Crystals that contain carbon: calculated mean nearest-neighbour distance and minimum direct gap

Calculated values only: mean nearest-neighbour distance and minimum direct gap of 12 crystals that contain carbon, obtained with the unnamed plane-wave code at the PBE+D3(BJ) level. No calculation lies behind the mean atomic mass. It is fixed by the composition in the formula.

| crystal | structure | mean nearest-neighbour distance (Å) | minimum direct gap (eV) | mean atomic mass (u) |
|---|---|---|---|---|
| NbBiC2 | P6_3mc | 2.12 | 0.990 | 81.48 |
| ScInCS | P3m1 | 2.21 | 1.119 | 50.96 |
| NbSbC2 | R3m | 2.09 | 1.224 | 59.67 |
| TaBiC2 | P6_3mc | 2.12 | 1.225 | 103.49 |
| TaSbC2 | R3m | 2.09 | 1.500 | 81.68 |
| SiGe3C4 | P3m1 | 1.85 | 1.503 | 36.75 |
| GeSiC2 | P-6m2 | 1.83 | 1.541 | 31.18 |
| LiH3Se3C | Pna2_1 | 1.61 | 1.930 | 32.36 |
| LiH3CS3 | Pna2_1 | 1.51 | 2.447 | 14.77 |
| SiC | wurtzite | 1.88 | 3.985 | 20.05 |
| LiH3CO3 | Pna2_1 | 1.21 | 5.272 | 8.75 |
| CO2 | I-42d | 1.40 | 8.132 | 14.67 |

At 8.132 eV, the minimum direct gap of CO2 is the largest in the set, while NbBiC2 sits at the bottom with 0.990 eV. In general, the mean nearest-neighbour distance falls as the minimum direct gap rises, with a few departures. SiC and GeSiC2 go against this: SiC has the larger minimum direct gap (3.985 eV against 1.541 eV), yet its mean nearest-neighbour distance is larger, 1.88 Å against 1.83 Å.